## Defect formation energy, maximum gap near the Fermi level and maximum shift of a host atom computed for a set of point defects in crystals that contain antimony

The table lists defect formation energy, maximum gap near the Fermi level and maximum shift of a host atom for 13 point defects in crystals that contain antimony, calculated with r2SCAN in the unnamed code.

```
crystal      crystal structure                                               defect  defect formation energy (eV)  max. gap near the Fermi level (eV)  max. shift of a host atom (Å)
Al4Ga2Sb5As               P3m1    Ga-on-Al antisite (site 3 of 4), cell of 36 atoms                          0.30                                0.39                            0.0
K2NbSbO6                  Pmm2            O vacancy (site 5 of 5), cell of 39 atoms                          3.66                                0.29                            0.0
NaCdSb                    Pnma                         Na vacancy, cell of 23 atoms                          1.57                                0.53                            0.1
In6SbAsP4                 C222           In vacancy (next to 4 P), cell of 23 atoms                          4.42                                0.48                            0.1
Al2In2Sb3As                 Pm    Al-on-In antisite (site 4 of 4), cell of 32 atoms                         -0.18                                0.59                            0.1
Ga6Sb2AsP3                  C2                  As-on-Sb antisite, cell of 48 atoms                         -0.68                                0.80                            0.1
Sr2GaSbO6                 I4/m                         Sb vacancy, cell of 39 atoms                         13.02                                2.46                            0.2
Ga3Sb2As                  Imm2                     F interstitial, cell of 31 atoms                         -1.99                                0.30                            0.3
In3SbAsP                  Imm2  In vacancy (next to 2 As and 2 P), cell of 29 atoms                          3.93                                0.24                            0.3
Al4SbAs2P                P-42m                         As vacancy, cell of 63 atoms                          3.85                                0.65                            0.4
NaSb                    P2_1/c                     O interstitial, cell of 33 atoms                         -2.19                                0.77                            0.6
Al2Ga3Sb4As               Imm2           Sb vacancy (site 1 of 4), cell of 49 atoms                          3.40                                0.66                            0.7
MgSb2O6               P4_2/mnm                     O interstitial, cell of 37 atoms                          2.44                                2.20                            0.7
```

Knowing the defect formation energy of a crystal in this set says little about its maximum gap near the Fermi level. Only neutral defects are considered, and their energies are defined for exchange of atoms with the pure elements.